### Substitution energy, distance to the site's neighbours and change in volume per atom of point defects in crystals that contain iridium

The following table collects substitution energy, distance to the site's neighbours and change in volume per atom for 7 point defects in crystals that contain iridium. These are calculated values, obtained with LDA using the unnamed plane-wave code.

```
crystal     crystal structure                      defect  substitution energy (eV)  mean distance to neighbours (Å)  change in volume (%)
Ba2IrO4                I4/mmm   N-doped, cell of 35 atoms                     4.022                           1.8805                 0.348
CoPdIr2Si8               Cmmm  Cu-doped, cell of 24 atoms                     1.884                           2.4160                -0.987
BaGa6Ir                P4/mmm   K-doped, cell of 32 atoms                     1.722                           3.3804                -0.346
Al6CuIrMo                I4mm  Li-doped, cell of 36 atoms                     1.152                           2.5829                 0.859
YIr2Si2                I4/mmm  Ge-doped, cell of 25 atoms                     0.824                           2.4394                 0.653
Cr3Co3Ir2               P-6m2  Mo-doped, cell of 24 atoms                     0.281                           2.5586                 2.183
Sr3CdIrO6                R-3c  Ga-doped, cell of 44 atoms                    -2.550                           2.0135                -0.118
```

The distance to the site's neighbours of K-doped BaGa6Ir, 3.3804 Å, is the largest in the table, while that of N-doped Ba2IrO4, 1.8805 Å, is the smallest. Knowing the change in volume per atom of a crystal here tells us little about its distance to the site's neighbours.

Each defect is neutral, and its energy is calculated for an exchange of atoms with the pure elements.